## The band gaps of crystals that contain gallium

For 7 crystals that contain gallium, the band gaps were calculated with r2SCAN using the unnamed plane-wave code, and the results are gathered in the following table. It should be kept in mind that the mean atomic mass is determined by the formula and is not an outcome of the calculations.

```
crystal               band gap (eV)  mean atomic mass (u)
ScGa3O6 (R32)                   3.9                 35.01
AlGaAsN (P3m1)                  0.0                 46.41
Nb2GaC (R-3m)                   0.0                 66.89
AlGa2In3As3P3 (P31c)            0.6                 69.05
GaCd2AgSe2S2 (Fmm2)             1.2                 78.06
Ga4In4As7P (Pm)                 0.4                 80.85
AlGaIn2Sb4 (Cm)                 0.4                101.67
```

No clear relation between the mean atomic mass and the band gap emerges from these results.